**Computed density and basal-plane product of resistivity and mean free path for crystals of two elements**

We calculated the density and basal-plane product of resistivity and mean free path of 9 crystals of two elements. The calculations used PBEsol and were run in VASP.

| crystal | structure | density (g/cm³) | basal-plane product of resistivity and mean free path (×10⁻¹⁶ Ω m²) |
|---|---|---|---|
| Ta3Nb2 | I4/mmm | 13.7 | 4.1 |
| TaMo | P4/nmm | 14.0 | 6.8 |
| Ti3N2 | R-3m | 5.2 | 24.2 |
| Al3Ni | P-6m2 | 4.1 | 9.7 |
| FeNi | I4_1/amd | 8.8 | 7.7 |
| In2Pd | P4/mmm | 8.9 | 10.9 |
| AlCo | R-3m | 6.0 | 8.4 |
| Cu3Si | I4/mmm | 7.9 | 8.7 |
| LiO | P4_2/mmc | 1.8 | 43.4 |

- At the top of the range in density is TaMo, with 14.0 g/cm³. At the bottom is LiO, with 1.8 g/cm³.
- As a tendency, the density is lower in crystals whose basal-plane product of resistivity and mean free path is larger.
- Compare In2Pd with AlCo. The basal-plane product of resistivity and mean free path is 10.9 ×10⁻¹⁶ Ω m² for In2Pd and 8.4 ×10⁻¹⁶ Ω m² for AlCo. The density is 8.9 g/cm³ for In2Pd and 6.0 g/cm³ for AlCo, so it is higher for the crystal with the larger basal-plane product of resistivity and mean free path.